# Net spin moment per atom and density of states near the Fermi level for a set of crystals of space group Fm-3m that contain nitrogen

All the values in the table below come from calculations, not measurements: PBE in VASP 6.6.1 was used to work out the net spin moment per atom and density of states near the Fermi level of 9 crystals of space group Fm-3m that contain nitrogen.

<table>
<tr><th>crystal</th><th>net moment per atom (μB)</th><th>DOS within 0.2 eV of the Fermi level (states/eV per atom)</th></tr>
<tr><td>Fe8CN</td><td>1.839</td><td>1.261</td></tr>
<tr><td>Mn6NiIrN2</td><td>1.742</td><td>1.083</td></tr>
<tr><td>Co8CN</td><td>1.241</td><td>1.397</td></tr>
<tr><td>AlFe6BiN2</td><td>1.160</td><td>0.725</td></tr>
<tr><td>AlFe6SbN2</td><td>1.078</td><td>0.977</td></tr>
<tr><td>Sc6Cr2CN</td><td>0.984</td><td>1.132</td></tr>
<tr><td>Mn6CoIrN2</td><td>0.934</td><td>1.246</td></tr>
<tr><td>Mn6FeIrN2</td><td>0.504</td><td>1.252</td></tr>
<tr><td>Ni8CN</td><td>0.255</td><td>1.591</td></tr>
</table>

Knowing the density of states near the Fermi level of a crystal in this table tells us little about its net spin moment per atom. The net spin moment per atom ranges from 0.255 μB for Ni8CN up to 1.839 μB for Fe8CN. Fe8CN and Mn6FeIrN2 have nearly the same density of states near the Fermi level (1.261 states/eV per atom and 1.252 states/eV per atom), but their net spin moment per atom differs clearly: 1.839 μB against 0.504 μB.